# Data brief on films with (110) faces that contain antimony: band gap and electron affinity

For 6 films with (110) faces that contain antimony, I give the band gap and electron affinity below. These are calculated values, obtained with r2SCAN as implemented in VASP. Structures had been relaxed with LDA prior to these runs.

| crystal | crystal structure | film | band gap (eV) | electron affinity (eV) |
|---|---|---|---|---|
| Si6SbN5O3(110) | – | 14 Å, Sb at the surface | 0.839 | 4.33 |
| In5Sb3P2(110) | – | 11 Å, P at the surface | 0.609 | 4.31 |
| AlSb(110) | zinc blende | 10.8 Å | 0.714 | 4.35 |
| In5Sb3As2(110) | – | 11 Å, As at the surface | 0.771 | 4.06 |
| InSb(110) | zinc blende | 11.4 Å | 0.800 | 3.92 |
| In5Bi2Sb3(110) | – | 11 Å, Bi at the surface | 0.720 | 3.60 |

For electron affinity, the range runs from 3.60 eV for In5Bi2Sb3(110) up to 4.35 eV for AlSb(110). In this table, the electron affinity and the band gap show no clear relation. With electron affinities of 4.33 eV and 4.31 eV, Si6SbN5O3(110) and In5Sb3P2(110) are almost alike. Their band gaps, 0.839 eV and 0.609 eV, are not.